## Debye temperature and Poisson's ratio for crystals of space group P4/nmm

The table lists Debye temperature and Poisson's ratio for 9 crystals of space group P4/nmm, calculated with PET-OMAD-S in UPET. The mean atomic mass is not a calculated result. It follows from the formula.

```
crystal     mean atomic mass (u)  elastic Debye temperature (K)  Poisson's ratio
MgSc2AlAg4                 71.58                            271           0.3439
BaICl                      99.89                            160           0.3063
RbLiSe                     57.13                            222           0.2385
Mg2Ge                      40.41                            364           0.2483
NaInSi                     55.30                            218           0.3155
HfTiC2                     62.59                            624           0.2156
TaNbC2                     74.47                            540           0.2828
BaZnAsF                    74.16                            265           0.2658
CsMgBi                    122.06                            138           0.2294
```

Poisson's ratio and Debye temperature are not clearly related in these data. Poisson's ratio ranges from 0.2156 for HfTiC2 to 0.3439 for MgSc2AlAg4.